# Computed values for crystals of three elements: densities of states near the Fermi level

For 11 crystals of three elements, we collect here the densities of states near the Fermi level as calculated with revTPSS using VASP. All calculations start from structures that had already been relaxed with PBEsol. Only the mean atomic mass is not computed here. It is fixed by the formula of each crystal.

| crystal | mean atomic mass (u) | DOS within 0.2 eV of the Fermi level (states/eV per atom) |
|---|---|---|
| Ti6AgIr (Pm-3) | 73.41 | 1.286 |
| HfMoC2 (R-3m) | 74.62 | 0.310 |
| CoPdSi2 (P2_1) | 55.38 | 0.415 |
| Co3NiSi4 (R3) | 43.48 | 0.389 |
| Ni3Sn2Sb2 (C2/m) | 93.86 | 0.421 |
| Ti3NbSi4 (Pmmm) | 43.61 | 0.575 |
| CaNi2As2 (I4/mmm) | 61.46 | 0.478 |
| Ga3SbN4 (Amm2) | 48.37 | 0.227 |
| LuGaIn2 (P4/mmm) | 118.58 | 0.406 |
| TaSbS5 (I4mm) | 66.14 | 0.420 |
| Hf5C2N3 (I4/mmm) | 95.85 | 0.229 |

Of all entries, Ti6AgIr shows the highest density of states near the Fermi level, 1.286 states/eV per atom, and Ga3SbN4 the lowest, 0.227 states/eV per atom. No obvious connection between the density of states near the Fermi level and the mean atomic mass emerges from these values. With a density of states near the Fermi level of 0.227 states/eV per atom for Ga3SbN4 and 0.229 states/eV per atom for Hf5C2N3, the two are almost alike in this respect, but their mean atomic mass is quite different: 48.37 u against 95.85 u.